## Crystals that contain carbon: calculated density, density of states near the Fermi level and volume per atom

Below are calculated values of the density, density of states near the Fermi level and volume per atom for 10 crystals that contain carbon, obtained with PBE in VASP.

\begin{tabular}{lrrr}
\hline
crystal & density (g/cm³) & DOS within 0.2 eV of the Fermi level (states/eV per atom) & volume per atom (Å³) \\
\hline
Si5GeC2 (Pmm2) & 3.3 & 0.08 & 15.105 \\
ZrTiC2 (Pmmn) & 5.9 & 0.16 & 11.574 \\
Nb2SiC (P4/mmm) & 6.6 & 0.53 & 14.178 \\
Ta2Si3Ge3C2 (Imm2) & 7.0 & 0.39 & 16.260 \\
Ti3AuC (Pm-3m) & 8.0 & 0.53 & 14.619 \\
Ti2TaC3 (Immm) & 8.2 & 0.27 & 10.557 \\
Zr3Hf2CN4 (I4mm) & 9.6 & 0.31 & 12.133 \\
Ta2NbCN2 (Amm2) & 11.6 & 0.24 & 11.816 \\
WMoC2 (Pmm2) & 12.1 & 0.19 & 10.444 \\
RuW2MoC4 (Pmm2) & 12.3 & 0.39 & 10.333 \\
\hline
\end{tabular}

The largest volume per atom in the table belongs to Ta2Si3Ge3C2, at 16.260 Å³, while RuW2MoC4 has the smallest, at 10.333 Å³. As a rule, though not in every case, the crystals with a higher density are those with a smaller volume per atom. A counterexample is Ti3AuC, whose density (8.0 g/cm³) is higher than that of ZrTiC2 (5.9 g/cm³) but whose volume per atom (14.619 Å³) is larger than the value for ZrTiC2 (11.574 Å³). That Ti3AuC is denser than ZrTiC2 while having the larger volume per atom follows from the heavier atoms of Ti3AuC, 70.5 u on average against 40.8 u, as density is mean atomic mass over volume per atom. Averaged over the 3 crystals that contain silicon, the volume per atom is 15.181 Å³, whereas the remaining crystals average 11.639 Å³.